### Films with (001) faces that contain cobalt and their mean nearest-neighbour distance and surface energy

We calculated the mean nearest-neighbour distance and surface energy of 16 films with (001) faces that contain cobalt. The method was MEAM. The calculations ran in LAMMPS.

```
crystal        crystal structure    film  mean nearest-neighbour distance (Å)  surface energy (J/m²)
CoPd(001)                  Fd-3m   7.5 Å                                2.549                  1.986
Al6Co(001)                  C2/m   6.3 Å                                2.620                  0.992
Co3Cu2(001)                 Immm  19.0 Å                                2.472                  1.539
AlCo(001)                  P2_13   4.5 Å                                2.228                  1.533
Co2Pd(001)                  Immm  15.8 Å                                2.556                  2.109
CoCu2(001)                I4/mmm  11.2 Å                                2.501                  1.394
Fe4Co(001)                I4/mmm  21.4 Å                                2.469                  2.522
Al2CoNi(001)                P2_1   4.6 Å                                2.294                  1.444
FeCo(001)                   Imma   7.9 Å                                2.430                  2.461
CoCu3(001)                  Cmcm   5.3 Å                                2.498                  1.502
Co(001)                    Fd-3m   5.9 Å                                2.324                  2.044
CoPt(001)                   P2/m   6.5 Å                                2.581                  1.976
MnFe2Co2(001)               C2/m   4.4 Å                                2.361                  2.152
Al4Co3(001)                 C2/m  13.5 Å                                2.368                  1.495
CoCu5(001)                  P2/m  12.4 Å                                2.520                  1.195
FeCo4(001)                  Immm  18.9 Å                                2.450                  2.058
```

There is no clear link between the mean nearest-neighbour distance and the surface energy in this set.